# Point defects in crystals that contain selenium: calculated maximum shift of a host atom and defect formation energy

I ran LDA calculations in VASP 6.6.1 for 10 point defects in crystals that contain selenium, and the table gives the resulting maximum shift of a host atom and defect formation energy.

```
crystal     crystal structure                                                                        defect  max. shift of a host atom (Å)  defect formation energy (eV)
SrAu2Se4               I4_1/a                                                  Au vacancy, cell of 27 atoms                            1.0                          1.74
TiSnSeS3                 P3m1                                            S-on-Sn antisite, cell of 24 atoms                            0.1                          2.27
LaSe                rock salt                                                  Se vacancy, cell of 31 atoms                            0.0                          0.65
CuBiSeO                P4/nmm                                                   O vacancy, cell of 31 atoms                            0.2                          3.86
ZnCdSeS                  P3m1  Se-on-S antisite, −1.5% biaxial strain in the (0001) plane, cell of 36 atoms                            0.1                          0.33
NaAgSe                 P4/nmm                                             Li interstitial, cell of 25 atoms                            0.3                          0.23
K2Se             antifluorite                                             Se interstitial, cell of 25 atoms                            0.5                          0.56
GeSb2Te3Se                  –                                           Se vacancy, sheet, cell of 27 atoms                            0.2                          1.77
SrSe2                  I4/mcm                                                  Sr vacancy, cell of 23 atoms                            0.2                          1.06
Se                     P3_121                                             Cu interstitial, cell of 28 atoms                            0.4                          1.24
```

I could not see any clear link between the defect formation energy and the maximum shift of a host atom in these results. The Au vacancy in SrAu2Se4 and the Se vacancy in GeSb2Te3Se had nearly the same defect formation energy (1.74 eV and 1.77 eV) but clearly different maximum shift of a host atom: 1.0 Å against 0.2 Å. The defects were neutral, and their energies were for atoms exchanged with the pure elements.